### Computed density, mean nearest-neighbour distance and formation energy across crystals that contain ruthenium

All values below come from PBE calculations in VASP 6.6.1 and give the density, mean nearest-neighbour distance and formation energy of 9 crystals that contain ruthenium.

```
crystal	structure	density (g/cm³)	mean nearest-neighbour distance (Å)	formation energy (eV/atom)
Ru4WMo3	P-6m2	12.261	2.739	0.07
Ti7Al4Ru3	P4mm	5.644	2.710	-0.48
Lu2Ru3Si5	Ibam	8.228	2.500	-0.81
NiRu3Si4	R3	7.676	2.399	-0.57
CoNi2RuSi8	P4mm	5.096	2.339	-0.39
Hg3Ru9B2C	P-3m1	12.104	2.227	0.35
Ru4Ge3C	R3	9.448	2.192	0.05
Ru3PbO8	Cmmm	7.524	1.987	-0.97
ZnRuB4	Pmm2	6.295	1.897	0.19
```

At the top in mean nearest-neighbour distance stands Ru4WMo3 with 2.739 Å, at the bottom ZnRuB4 with 1.897 Å. The table shows no consistent connection between mean nearest-neighbour distance and density. Compare Ru4WMo3 and Ti7Al4Ru3. Their mean nearest-neighbour distances nearly match at 2.739 Å and 2.710 Å, while their densities stand clearly apart at 12.261 g/cm³ and 5.644 g/cm³.

Densities from PBE tend to be slightly low, because the method usually gives slightly larger volumes than measured.